Calculations with PBE, run in SIESTA, supplied the band gap and formation energy of the 9 crystals of space group Cmc2_1 collected in the table below. One column stands apart: the mean atomic mass is read off the formula, not obtained from the calculations.

| crystal | band gap (eV) | formation energy (eV/atom) | mean atomic mass (u) |
|---|---|---|---|
| CoPt3Si4 | 0.000 | -0.616 | 95 |
| PdPt2S3 | 0.000 | -0.142 | 99 |
| PdPt2Se3 | 0.000 | -0.069 | 122 |
| PdPt2Te3 | 0.000 | -0.151 | 147 |
| NaCuO2 | 0.830 | -0.907 | 30 |
| BaNiF4 | 0.942 | -2.964 | 45 |
| Na2GeO3 | 2.801 | -1.758 | 28 |
| ScTaO4 | 3.436 | -3.222 | 48 |
| LiSi2N3 | 5.085 | -1.244 | 18 |

There is a general trend linking the two properties. Crystals whose band gap is larger mostly have a formation energy that is lower. LiSi2N3 and BaNiF4 go against the tendency: LiSi2N3 has the larger band gap of the two (5.085 eV against 0.942 eV), while its formation energy is higher (-1.244 eV/atom against -2.964 eV/atom). ScTaO4 has the lowest formation energy in the table (-3.222 eV/atom), and PdPt2Se3 the highest (-0.069 eV/atom). Replacing a single element with the next one down its group does not change the formation energy in one consistent direction: PdPt2S3 -0.142 eV/atom, PdPt2Se3 -0.069 eV/atom, PdPt2Te3 -0.151 eV/atom. The 4 crystals in the table that contain platinum have a mean formation energy of -0.244 eV/atom, compared with -2.019 eV/atom for the rest.